The following table contains calculated values of the band gap, mean nearest-neighbour distance and maximum atomic spin moment for 6 films that contain fluorine. The calculations were performed in Quantum ESPRESSO 7.5 with PBEsol.

```json
[
  {"crystal": "Li2CrF6(100)", "crystal structure": "P4_2/mnm", "film": "6.9 Å", "band gap (eV)": 0.0, "mean nearest-neighbour distance (Å)": 1.7929, "max. spin moment of an atom (μB)": 1.6},
  {"crystal": "FeF2(001)", "crystal structure": "rutile", "film": "4.2 Å", "band gap (eV)": 0.0, "mean nearest-neighbour distance (Å)": 1.9191, "max. spin moment of an atom (μB)": 3.4},
  {"crystal": "CrF2(010)", "crystal structure": "P2_1/c", "film": "11.6 Å", "band gap (eV)": 0.0, "mean nearest-neighbour distance (Å)": 1.9554, "max. spin moment of an atom (μB)": 3.1},
  {"crystal": "NaCoF4(010)", "crystal structure": "Cmmm", "film": "7.1 Å", "band gap (eV)": 0.3, "mean nearest-neighbour distance (Å)": 1.9625, "max. spin moment of an atom (μB)": 3.0},
  {"crystal": "VF2(001)", "crystal structure": "rutile", "film": "6.5 Å", "band gap (eV)": 0.0, "mean nearest-neighbour distance (Å)": 1.9932, "max. spin moment of an atom (μB)": 2.2},
  {"crystal": "K2MnF4(001)", "crystal structure": "I4/mmm", "film": "6.6 Å", "band gap (eV)": 0.9, "mean nearest-neighbour distance (Å)": 2.2884, "max. spin moment of an atom (μB)": 4.1}
]
```

A tendency is apparent: where the mean nearest-neighbour distance is larger, the band gap is usually larger as well. This does not hold for VF2(001) and NaCoF4(010). The mean nearest-neighbour distance is 1.9932 Å for VF2(001) and 1.9625 Å for NaCoF4(010), whereas the band gap is 0.0 eV for VF2(001) and 0.3 eV for NaCoF4(010), so that the band gap of VF2(001) is smaller.